Calculations with PBE in GPAW gave band gaps for 20 crystals that contain sulfur, as tabulated below. Before the calculations, each structure was relaxed with PBEsol. The mean atomic mass column is derived from the formula and was not calculated.

\begin{tabular}{lrrr}
\hline
crystal & structure & band gap (eV) & mean atomic mass (u) \\
\hline
LiHS & Pmc2\_1 & 3.524 & 13 \\
Pb2SeS & P3m1 & 1.154 & 131 \\
NiReS4 & P2/m & 0.000 & 62 \\
CrCdTeS & P3m1 & 0.000 & 81 \\
Cd6Te3SeS2 & P31m & 0.161 & 100 \\
CdSnPbS3 & I4mm & 0.000 & 89 \\
Ag2S & Cmcm & 1.043 & 83 \\
MgZn2S3 & Pmn2\_1 & 2.480 & 42 \\
OsSnS & Pmn2\_1 & 0.515 & 114 \\
CrAgS2 & C2/m & 0.452 & 56 \\
FeCo8S8 & Fm-3m & 0.000 & 46 \\
PbSnS2 & P4/mmm & 0.000 & 98 \\
NaY3TeSeS3 & P-6 & 1.417 & 66 \\
Zn3PtSiS2 & R-3m & 0.000 & 69 \\
HfTiS4 & Cmmm & 0.000 & 59 \\
MgZnCdHgS4 & P3 & 1.189 & 66 \\
InPS2 & P-6m2 & 0.000 & 52 \\
Cu8SO3 & P-42m & 0.725 & 49 \\
Bi3AsS3 & R3m & 1.046 & 114 \\
LiSbSO & R3m & 1.472 & 44 \\
\hline
\end{tabular}

Across these crystals, band gap and mean atomic mass vary without a clear connection.